Crystals that contain carbon: minimum direct gap and formation energy

The table below covers 13 crystals that contain carbon. The minimum direct gap and formation energy in it were calculated with r2SCAN+D3(BJ), using the unnamed plane-wave code. You get the mean atomic mass straight from the formula, so it isn't a calculated result.

| crystal | mean atomic mass (u) | minimum direct gap (eV) | formation energy (eV/atom) |
|---|---|---|---|
| TeH5C5N3 (P-1) | 17 | 1.4 | 0.063 |
| Te6H2C7 (P-1) | 57 | 0.6 | 0.634 |
| TeCO (R3m) | 52 | 3.3 | −0.145 |
| Si4GeC5 (R3m) | 25 | 3.7 | −0.231 |
| H2C9S2Br2N2 (P-1) | 21 | 1.5 | 0.075 |
| As2TeH4C (P2_1/c) | 37 | 1.5 | 0.510 |
| SiC (C2/m) | 20 | 1.2 | 0.200 |
| H3C4O (P2_1/c) | 8 | 2.9 | −0.165 |
| CS2 (Pbcn) | 25 | 3.2 | 0.199 |
| H4C8N (P-1) | 9 | 1.6 | 0.048 |
| RbSrCO3F (P-6m2) | 36 | 4.8 | −2.654 |
| H3C4S (P2_1/c) | 10 | 2.8 | 0.007 |
| HC4IN (P-1) | 27 | 1.5 | 0.178 |

The minimum direct gap spans from 0.6 eV for Te6H2C7 up to 4.8 eV for RbSrCO3F. Now compare formation energy with minimum direct gap: crystals with a higher formation energy mostly have a smaller minimum direct gap. Against the trend, CS2 has a higher formation energy than TeH5C5N3, 0.199 eV/atom against 0.063 eV/atom, and a minimum direct gap that is larger, 3.2 eV against 1.4 eV.